We calculate the elastic constant C44, effective electron mass and density of 8 crystals of two elements with PBE+D3(BJ), using CP2K, and collect the values in the table below. Unlike the other columns, the mean atomic mass requires no calculation beyond the formula.

```
crystal    structure  C44 (GPa)  mean atomic mass (u)  electron mass (mₑ)  density (g/cm³)
SnO2          rutile       85.0                 50.24                 0.1             6.62
In2Te5          I4/m       13.6                123.95                 0.3             6.05
CdSe        wurtzite       11.5                 95.69                 0.1             5.47
Ba3Ge2      P4_32_12       21.5                111.45                 0.6             5.32
BAs      zinc blende      151.9                 42.87                 0.3             5.22
Ba3Si2      P4_32_12       24.1                 93.63                 1.5             4.73
CdS         wurtzite       13.5                 72.23                 0.1             4.69
AlN         wurtzite      115.6                 20.49                 0.3             3.28
```

In general, the elastic constant C44 falls as the mean atomic mass rises, although not in every case. The tendency does not hold between In2Te5 and CdSe: the mean atomic mass is 123.95 u for In2Te5 and 95.69 u for CdSe, but the elastic constant C44 is 13.6 GPa for In2Te5 and 11.5 GPa for CdSe, so In2Te5 has the higher elastic constant C44. The elastic constant C44 ranges from 11.5 GPa for CdSe to 151.9 GPa for BAs.